**Calculated net spin moment per atom and volume per atom of crystals that contain iodine**

Calculated values of net spin moment per atom and volume per atom follow for 12 crystals that contain iodine. Method: rev-vdW-DF2. Program: VASP 6.6.1.

<table>
<tr><th>crystal</th><th>structure</th><th>net moment per atom (μB)</th><th>volume per atom (Å³)</th></tr>
<tr><td>CoIBr</td><td>R3m</td><td>0.00</td><td>25.567</td></tr>
<tr><td>Ti2I3Cl3</td><td>Amm2</td><td>0.03</td><td>30.034</td></tr>
<tr><td>Co2SeI2O</td><td>Pmm2</td><td>0.29</td><td>20.518</td></tr>
<tr><td>LiAgReI6</td><td>R3</td><td>0.33</td><td>32.535</td></tr>
<tr><td>InFePI</td><td>P4mm</td><td>0.37</td><td>24.877</td></tr>
<tr><td>CoNiSbI</td><td>P3m1</td><td>0.55</td><td>22.433</td></tr>
<tr><td>NiICl</td><td>R3m</td><td>0.66</td><td>23.972</td></tr>
<tr><td>VAsI</td><td>P-6m2</td><td>0.67</td><td>26.488</td></tr>
<tr><td>Cr2I3Cl3</td><td>Amm2</td><td>0.75</td><td>29.738</td></tr>
<tr><td>CrCuIN</td><td>R3m</td><td>0.80</td><td>17.568</td></tr>
<tr><td>CrFeI4</td><td>Cm</td><td>1.30</td><td>30.960</td></tr>
<tr><td>Mn2SeI2O</td><td>Pmm2</td><td>1.36</td><td>24.648</td></tr>
</table>

LiAgReI6 has the largest volume per atom in the table, at 32.535 Å³, and CrCuIN the smallest, at 17.568 Å³. In this set, the net spin moment per atom does not follow the volume per atom in any clear way. Mean volume per atom: 22.839 Å³ for the 3 crystals that contain cobalt, 26.758 Å³ for the rest.